Calculated surface energy, work function and density of states near the Fermi level of films that contain niobium

We calculated the surface energy, work function and density of states near the Fermi level of 10 films that contain niobium with PBE in the unnamed code and list the results below.

| crystal | crystal structure | film | surface energy (J/m²) | work function (eV) | DOS within 0.2 eV of the Fermi level (states/eV per atom) |
|---|---|---|---|---|---|
| NbPS(001) | Immm | 18.0 Å | 1.2 | 5.13 | 0.426 |
| Nb2Se3(010) | P2_1/m | 6.9 Å | 0.7 | 4.84 | 0.456 |
| TaNbAsP(100) | Imm2 | 8.4 Å | 2.4 | 4.64 | 0.672 |
| Ta2NbGe6(001) | C222 | 13.6 Å | 1.7 | 4.38 | 0.640 |
| Nb2AlC(10-10) | P6_3/mmc | 8.1 Å | 2.8 | 4.14 | 0.666 |
| TiNbO4(100) | I-4m2 | 3.9 Å | 0.5 | 3.96 | 0.434 |
| NbMo5(100) | P2/m | 8.3 Å | 3.1 | 3.95 | 0.860 |
| TaNb2N3(010) | Amm2 | 4.4 Å | 3.0 | 3.93 | 0.992 |
| Nb2CN(11-20) | R-3m | 7.9 Å | 2.6 | 3.71 | 0.416 |
| TaNb2CN2(010) | Imm2 | 4.4 Å | 1.2 | 3.26 | 0.372 |

Ordered by surface energy, the crystals fall roughly into the same order of density of states near the Fermi level. Compared with Nb2Se3(010), Nb2CN(11-20) has a higher surface energy (2.6 J/m² against 0.7 J/m²) but a lower density of states near the Fermi level (0.416 states/eV per atom against 0.456 states/eV per atom), contrary to the trend. NbMo5(100) has the highest surface energy in the table, at 3.1 J/m², and TiNbO4(100) the lowest, at 0.5 J/m².